## Table of volume per atom and density of states near the Fermi level for crystals of three elements

The table lists volume per atom and density of states near the Fermi level for 10 crystals of three elements, calculated at the PBE level with VASP 6.6.1.

```
crystal,structure,volume per atom (Å³),DOS within 0.2 eV of the Fermi level (states/eV per atom)
InAu2Sb2,I4/mmm,26.683,0.354
MnFeCo2,I-4m2,10.626,1.421
Al3Co2Ni,P-3m1,11.838,0.454
Mg3CuO4,Pm-3m,9.559,0.173
BaNbO3,cubic perovskite,14.079,0.258
ZrHf3C4,R-3m,12.673,0.142
TaCoSb,half-Heusler,17.701,1.087
HfMoN2,P4/nmm,10.912,0.631
ZrHf3Si4,Pm,17.298,0.232
TaNbNi6,Pmm2,12.369,0.648
```

The volume per atom and the density of states near the Fermi level show no clear relation in this table.